Crystals that contain copper, minimum optical phonon frequency, Debye temperature and elastic constant C33

We calculated minimum optical phonon frequency, Debye temperature and elastic constant C33 for 7 crystals that contain copper with PBEsol, running VASP. The values follow.

```
crystal      structure  min. optical phonon at Γ (cm⁻¹)  elastic Debye temperature (K)  C33 (GPa)
CuAgCl2         P4/mmm                              -89                          155.8      81.31
MgCuSe2          P-6m2                               52                          209.9     138.96
AlCuPt2          I-4m2                              116                          248.8     286.46
TaCu2Ir         P4/mmm                              125                          274.4     237.02
Ga2Cu        CdI2 type                               77                          285.8     208.20
Al2CuIr          P-6m2                               84                          391.1     299.02
Zr3Al3Cu2Pd      P-62m                              131                          433.3     202.12
```

Zr3Al3Cu2Pd has the highest Debye temperature in the table, 433.3 K. The lowest belongs to CuAgCl2, with 155.8 K. Where the minimum optical phonon frequency is higher, the Debye temperature is mostly higher too. AlCuPt2 and Ga2Cu go against this tendency. The minimum optical phonon frequency of AlCuPt2 is 116 cm⁻¹ and that of Ga2Cu is 77 cm⁻¹, but the Debye temperature of AlCuPt2, 248.8 K, is lower than that of Ga2Cu, 285.8 K. Split by whether they contain aluminium, the crystals give mean Debye temperatures of 357.7 K for the 3 that do and 231.5 K for the others. Phonon frequencies below zero in the table are imaginary ones. Their presence means the structure does not hold in this form.